## Computed transverse speed of sound, lattice parameter c and lattice parameter b for crystals of space group Cmmm that contain fluorine

The table below lists the transverse speed of sound, lattice parameter c and lattice parameter b of 7 crystals of space group Cmmm that contain fluorine, calculated with PET-OMat-S in UPET.

```json
[
  {"crystal": "LiFeF4", "transverse speed of sound (km/s)": 2.44, "c (Å)": 3.0847, "b (Å)": 6.87},
  {"crystal": "CoNiF4", "transverse speed of sound (km/s)": 2.98, "c (Å)": 3.1493, "b (Å)": 6.70},
  {"crystal": "MgCoF4", "transverse speed of sound (km/s)": 3.12, "c (Å)": 3.1383, "b (Å)": 6.71},
  {"crystal": "CdCoF4", "transverse speed of sound (km/s)": 2.35, "c (Å)": 3.3521, "b (Å)": 7.10},
  {"crystal": "NaCoF4", "transverse speed of sound (km/s)": 2.72, "c (Å)": 3.1476, "b (Å)": 7.22},
  {"crystal": "MgNiF4", "transverse speed of sound (km/s)": 3.27, "c (Å)": 3.1038, "b (Å)": 6.67},
  {"crystal": "MgCdF4", "transverse speed of sound (km/s)": 2.65, "c (Å)": 3.2879, "b (Å)": 7.09}
]
```

The transverse speed of sound ranges from 2.35 km/s for CdCoF4 to 3.27 km/s for MgNiF4. Crystals with a higher transverse speed of sound tend to have a smaller lattice parameter b, although the relation is not strict. NaCoF4 departs from this tendency: its transverse speed of sound is higher than that of LiFeF4 (2.72 km/s against 2.44 km/s), yet its lattice parameter b is larger (7.22 Å against 6.87 Å).